The density of states near the Fermi level and lattice parameter c of 8 crystals of the WC type were calculated with MS2 in GPAW 26.7.0, and the results are collected in the following table.

```
crystal  DOS within 0.2 eV of the Fermi level (states/eV per atom)  c (Å)
WS                                                           0.856   3.48
TaP                                                          0.141   3.32
InN                                                          0.125   2.91
WN                                                           0.497   2.89
TaN                                                          0.029   2.88
NbN                                                          0.087   2.87
MoN                                                          0.539   2.84
TiN                                                          0.530   2.70
```

Among these crystals, WS has the largest lattice parameter c (3.48 Å) and TiN the smallest lattice parameter c (2.70 Å). No clear relation between density of states near the Fermi level and lattice parameter c is apparent in this table.